For 7 crystals that contain antimony I ran vdW-DF-C09 calculations in SIESTA 5.4.2. The table shows the resulting band gaps. The structures were relaxed beforehand with HSE06+D3, not with the method used for these values. The average atomic mass is fixed by the formula, so it doesn't depend on the calculations.

| crystal | structure | mean atomic mass (u) | band gap (eV) |
|---|---|---|---|
| In2Sb2SeS | Pm | 97.37 | 0.87 |
| InSbS | Pm | 89.55 | 0.83 |
| Bi3Sb3Te3Se4S2 | P1 | 117.00 | 0.74 |
| Bi4Sb2Te3Se4S2 | P-1 | 122.82 | 0.81 |
| In4Sb4SeS3 | Cm | 93.46 | 0.85 |
| BiSb5Te3Se4S2 | P1 | 105.37 | 0.73 |
| InSbSe | Pm | 105.18 | 0.82 |

As a rough trend, the entries with a larger band gap have a lower mean atomic mass. One case that doesn't fit is In2Sb2SeS compared with InSbS. The band gap of In2Sb2SeS is 0.87 eV and that of InSbS is 0.83 eV, but the mean atomic mass of In2Sb2SeS (97.37 u) is higher than the 89.55 u of InSbS. In2Sb2SeS has the largest band gap in the table at 0.87 eV, and BiSb5Te3Se4S2 has the smallest band gap at 0.73 eV.